### Crystals of space group C2/c that contain boron: band gaps

Here we consider 16 crystals of space group C2/c that contain boron and report their band gaps, which were calculated at the PBEsol level with VASP 6.6.1. Unlike the other columns, the mean atomic mass is fixed by the formula and needs no calculation.

| crystal | band gap (eV) | mean atomic mass (u) |
|---|---|---|
| Pt4B3 | 0.00 | 116.11 |
| Pd4B3 | 0.00 | 65.44 |
| Na3BSe3 | 1.97 | 45.24 |
| Mn5B2 | 0.00 | 42.33 |
| Co4B3 | 0.00 | 38.31 |
| Ni4B3 | 0.00 | 38.17 |
| Fe4B3 | 0.00 | 36.54 |
| NaCdBO3 | 2.02 | 32.37 |
| Na3BSeS2 | 2.30 | 31.84 |
| GdB3O6 | 3.07 | 28.57 |
| LaB3O6 | 5.01 | 26.73 |
| Na3BS3 | 2.47 | 25.14 |
| NaZnBO3 | 2.97 | 24.53 |
| NaCaBO3 | 3.09 | 20.31 |
| NaMgBO3 | 3.67 | 17.68 |
| LiMgBO3 | 4.61 | 15.01 |

Averaged over the 7 crystals that contain oxygen, the band gap is 3.49 eV, while the remaining crystals average 0.75 eV. The mean atomic mass and the band gap broadly move in opposite directions: where the mean atomic mass is higher, the band gap is usually smaller. Among the departures from this tendency is Na3BSe3. Its mean atomic mass of 45.24 u exceeds the 36.54 u of Fe4B3, whereas its band gap (1.97 eV) is larger than the 0.00 eV found for Fe4B3. Likewise, LaB3O6 has a higher mean atomic mass than NaCaBO3 (26.73 u and 20.31 u, respectively), but the band gap of LaB3O6 is larger: 5.01 eV, compared with 3.09 eV for NaCaBO3.